The gap between filled and empty levels and distance to the site's neighbours of point defects in crystals that contain lutetium

This table holds calculated values of the gap between filled and empty levels and distance to the site's neighbours for 8 point defects in crystals that contain lutetium, obtained with PBEsol in the unnamed code.

| crystal | crystal structure | defect | gap between filled and empty levels (eV) | mean distance to neighbours (Å) |
|---|---|---|---|---|
| Lu4S5O | C2 | 20% As | 0.000 | 2.84 |
| LuTlSe2 | R-3m | 7.14% P | 0.000 | 2.72 |
| LuGaO3 | P6_3cm | Sn-doped, cell of 30 atoms | 0.000 | 2.25 |
| LuAsO4 | I4_1/amd | Mo-doped, cell of 48 atoms | 0.000 | 1.82 |
| LuYCl6 | – | Te-doped, sheet, cell of 32 atoms | 0.695 | 3.03 |
| LuVO4 | I4_1/a | 3.12% Se | 1.198 | 2.22 |
| LuTa2InO8 | P2 | Sc-doped, cell of 48 atoms | 3.616 | 2.13 |
| LaLuF6 | P2/m | In-doped, cell of 32 atoms | 5.364 | 2.30 |

Across the table, the distance to the site's neighbours gives no clear indication of the gap between filled and empty levels.